Calculated with PBEsol in GPAW: minimum direct gaps for 12 crystals that contain silicon. The mean atomic mass is fixed by the formula and is not a result of the runs.

| crystal | structure | mean atomic mass (u) | minimum direct gap (eV) |
|---|---|---|---|
| Sc2SiSnO7 | Cm | 31.7 | 4.0 |
| Si3Ge | Cmcm | 39.2 | 0.4 |
| CdCu4HgSi2Se8 | Pm | 78.4 | 0.2 |
| SiGe3C4 | P-43m | 36.8 | 1.7 |
| ZrSiO4 | P-42_1m | 30.6 | 2.7 |
| Ca2SiO4 | Pnma | 24.6 | 4.4 |
| Zr2Si3C5 | P3m1 | 32.7 | 0.8 |
| Na2CdSiS4 | I-42m | 39.3 | 2.4 |
| LaTaSiGeO8 | I-4m2 | 45.7 | 3.2 |
| Mg2SiO4 | Imma | 20.1 | 4.7 |
| CdAg2SiSe4 | I-4 | 84.0 | 0.7 |
| BeCdSi2P4 | I-4 | 37.7 | 1.3 |

Minimum direct gap spans from 0.2 eV for CdCu4HgSi2Se8 to 4.7 eV for Mg2SiO4. Crystals with a larger minimum direct gap mostly have a lower mean atomic mass, with some exceptions. One exception: the minimum direct gap of LaTaSiGeO8 is larger than that of Zr2Si3C5, 3.2 eV against 0.8 eV, yet its mean atomic mass, 45.7 u, is higher than 32.7 u. Mean minimum direct gap: 3.8 eV for the 5 crystals that contain oxygen, 1.1 eV for the others.